For 10 crystals that contain selenium, I calculated the bulk modulus and Poisson's ratio with LDA, using CP2K. The values are collected below.

```
crystal	structure	bulk modulus (GPa)	Poisson's ratio
Ca5SeS4	C2/m	64	0.220
VSe2	CdI2 type	50	0.221
BiSbTe2Se	R3m	45	0.248
Pb2SeS	P4/mmm	62	0.257
Sn7TeSe6	C2/m	57	0.260
Ga4Te2SeS	P3m1	31	0.273
TiMoSeS3	P3m1	58	0.297
ZnCdTeSe	Pmm2	56	0.335
Cd2TeSe	P-4m2	50	0.360
HgSe	wurtzite	57	0.382
```

- Of the crystals listed, Ca5SeS4 has the highest bulk modulus, at 64 GPa, while Ga4Te2SeS has the lowest, at 31 GPa.
- Comparing the bulk modulus with the Poisson's ratio across the table, no consistent relation emerges.
- Of the crystals listed, 5 contain tellurium. Their mean bulk modulus is 48 GPa, while the others have a mean of 58 GPa.
- Although the bulk modulus is almost identical for TiMoSeS3 (58 GPa) and HgSe (57 GPa), the Poisson's ratio differs markedly: 0.297 against 0.382.